Films with (110) faces: work function and density of states near the Fermi level

The table below lists the work function and density of states near the Fermi level of 15 films with (110) faces. I calculated all values with revPBE in SIESTA. I used crystal structures that had already been relaxed with PBE.

```
crystal         crystal structure                     film  work function (eV)  DOS within 0.2 eV of the Fermi level (states/eV per atom)
AlGa2Co3(110)                   –  12 Å, Al at the surface                 4.6                                                      0.611
CrFeCoSi(110)               F-43m                    4.0 Å                 4.4                                                      1.029
HfGa2Co3(110)                   –  12 Å, Hf at the surface                 3.6                                                      0.641
TaIrSi2(110)               Pmn2_1                   10.0 Å                 4.5                                                      0.460
HfTi2CN2(110)              I4/mmm                    6.6 Å                 2.7                                                      0.288
ZnCu4(110)                   I4/m                   12.3 Å                 3.8                                                      0.308
LaB5P(110)                   P4mm                    5.9 Å                 3.9                                                      0.352
GaCo(110)                       –  12 Å, Ga at the surface                 4.5                                                      0.606
NiPtSiGe(110)                P4mm                    4.8 Å                 4.6                                                      0.276
Ba2CaOsO6(110)              Fm-3m                   11.9 Å                 3.1                                                      0.299
NiSi2(110)               fluorite                   13.5 Å                 4.5                                                      0.298
TiGa2Co3(110)                   –  12 Å, Ti at the surface                 4.1                                                      0.837
Fe2CoNi(110)               P4/mmm                    4.1 Å                 4.4                                                      0.690
FeCo(110)               CsCl type                    8.0 Å                 4.4                                                      0.618
Al2NiRh(110)               P4/mmm                    8.4 Å                 4.5                                                      0.475
```

In this table I find no clear connection between the density of states near the Fermi level and the work function. For Ba2CaOsO6(110) and NiSi2(110), the densities of states near the Fermi level of 0.299 states/eV per atom and 0.298 states/eV per atom are practically the same, while the work functions of 3.1 eV and 4.5 eV differ clearly. The 4 crystals that contain silicon average 4.5 eV in work function. The remaining ones average 4.0 eV.